Calculated band gaps of crystals of space group I-42d

For this exercise we computed the band gaps of 6 crystals of space group I-42d with vdW-DF2, using SIESTA, and collected the results in the following table. The crystal structures used here had been relaxed beforehand with r2SCAN. Only the mean atomic mass stands apart here, as it is obtained from the formula and not from the calculations.

| crystal | band gap (eV) | mean atomic mass (u) |
|---|---|---|
| LiGaSe2 | 2.2 | 58.65 |
| Sc2GeTe | 0.5 | 72.54 |
| Lu2GeTe | 0.4 | 137.54 |
| GaCuSe2 | 0.3 | 72.80 |
| In2GeTe | 0.0 | 107.47 |
| Tl2GeTe | 0.0 | 152.25 |

If you plot the mean atomic mass against the band gap, most points follow a falling trend, so a larger band gap usually means a lower mean atomic mass. Contrary to this tendency, Lu2GeTe has a larger band gap than GaCuSe2 (0.4 eV against 0.3 eV), while its mean atomic mass is higher (137.54 u against 72.80 u).